The table lists mean nearest-neighbour distance and surface energy for 13 films that contain palladium, calculated at the CHGNet 0.3.0 level with the chgnet package.

\begin{tabular}{lrrrr}
\hline
crystal & crystal structure & film & mean nearest-neighbour distance (Å) & surface energy (J/m²) \\
\hline
Li2PdO2(010) & Immm & 5.7 Å & 1.97 & 0.42 \\
Sr2PdO3(010) & Immm & 4.0 Å & 2.17 & 0.59 \\
Pd4S(100) & P-42\_1c & 7.8 Å & 2.29 & 0.70 \\
NiPdSi(10-10) & P-62m & 5.3 Å & 2.32 & 1.09 \\
Ni3Pd(111) & Cu3Au type & 4.2 Å & 2.45 & 1.47 \\
PdSe2(010) & Pa-3 & 9.5 Å & 2.49 & 0.05 \\
FePd3(111) & Cu3Au type & 4.4 Å & 2.55 & 0.86 \\
TiPdGe(10-10) & P-62m & 13.2 Å & 2.57 & 0.86 \\
FePd(110) & P4/mmm & 5.7 Å & 2.60 & 1.00 \\
PdTe2(10-10) & CdI2 type & 7.1 Å & 2.68 & 0.17 \\
MnPdTe2(10-10) & P-3m1 & 3.6 Å & 2.74 & 0.19 \\
AuPd(11-20) & R-3m & 7.2 Å & 2.76 & 0.82 \\
Pd3Sn(111) & Cu3Au type & 9.2 Å & 2.78 & 0.64 \\
\hline
\end{tabular}

Here the surface energy does not follow the mean nearest-neighbour distance in any evident way. MnPdTe2(10-10) and AuPd(11-20) match closely in mean nearest-neighbour distance, at 2.74 Å and 2.76 Å, yet their surface energies are 0.19 J/m² and 0.82 J/m².